Gold-doped crystals: calculated distance to the site's neighbours, change in volume per atom and substitution energy

Below are the distance to the site's neighbours, change in volume per atom and substitution energy for 14 gold-doped crystals. All values come from PBEsol calculations that I ran in the unnamed plane-wave code.

```
crystal      crystal structure                      defect  mean distance to neighbours (Å)  change in volume (%)  substitution energy (eV)
InAg3               Cu3Au type  Au-doped, cell of 32 atoms                           2.9297                  0.05                      -0.2
Al4Ag3                  I4/mmm  Au-doped, cell of 35 atoms                           2.8886                  0.04                      -0.2
Zr2Rh                   I4/mcm  Au-doped, cell of 24 atoms                           2.8266                  0.75                       0.3
AlCuPt2                 P4/mmm  Au-doped, cell of 32 atoms                           2.7515                  1.50                       0.7
Ag2SiTe3                Cmc2_1  Au-doped, cell of 36 atoms                           2.7122                 -0.20                       0.2
ZnCuAgSnTe4                I-4  Au-doped, cell of 40 atoms                           2.6914                  0.13                       0.8
ZnCu2SiTe4               I-42m  Au-doped, cell of 32 atoms                           2.6857                  0.18                       0.7
V3Pd                     Pm-3n  Au-doped, cell of 32 atoms                           2.6829                  0.48                       0.3
WSi2                    I4/mmm  Au-doped, cell of 27 atoms                           2.6613                  1.96                       2.7
MgZn6Te2Se5                R3m  Au-doped, cell of 42 atoms                           2.6536                  0.14                       1.3
AlIr                 CsCl type  Au-doped, cell of 32 atoms                           2.6265                  1.18                       2.1
CdSe               zinc blende  Au-doped, cell of 32 atoms                           2.5598                 -0.76                       2.0
CdCuAgSiS4                 I-4  Au-doped, cell of 32 atoms                           2.4723                 -0.78                       1.6
CdSiP2                   I-42d  Au-doped, cell of 40 atoms                           2.4282                 -0.82                       0.8
```

In general, a higher substitution energy goes with a smaller distance to the site's neighbours in this set, with some exceptions. I find that Au-doped WSi2 and Au-doped CdSiP2 break the tendency. Au-doped WSi2 has the higher substitution energy (2.7 eV to 0.8 eV), while its distance to the site's neighbours, 2.6613 Å, is larger than that of Au-doped CdSiP2, 2.4282 Å. Taking only the 3 crystals that contain cadmium, I get a mean distance to the site's neighbours of 2.4868 Å, compared with 2.7373 Å for all other entries. The distance to the site's neighbours ranges from 2.4282 Å for Au-doped CdSiP2 to 2.9297 Å for Au-doped InAg3. The defects are neutral, and their energies are for atoms exchanged with the pure elements.